# Crystals of space group Pnma: formation energy and static permittivity

Calculated formation energy and static permittivity for 12 crystals of space group Pnma are given in the table. The calculations used r2SCAN as implemented in the unnamed plane-wave code.

| crystal | formation energy (eV/atom) | static relative permittivity |
|---|---|---|
| MgH2 | −0.17 | 24.6 |
| BiIO | −1.04 | 26.9 |
| LaScSe3 | −2.19 | 22.7 |
| LaYSe3 | −2.27 | 19.9 |
| CaCl2 | −2.69 | 12.9 |
| ScTa3O9 | −3.20 | 49.2 |
| YTa3O9 | −3.30 | 40.7 |
| NaMgF3 | −3.51 | 6.8 |
| Y3NbO7 | −3.64 | 24.8 |
| ZrO2 | −3.66 | 27.9 |
| ThO2 | −4.07 | 35.9 |
| CaF2 | −4.21 | 10.6 |

Of the crystals listed, MgH2 has the highest formation energy, at −0.17 eV/atom, while CaF2 has the lowest, at −4.21 eV/atom. Within this table, knowing the formation energy of a crystal tells one little about its static permittivity.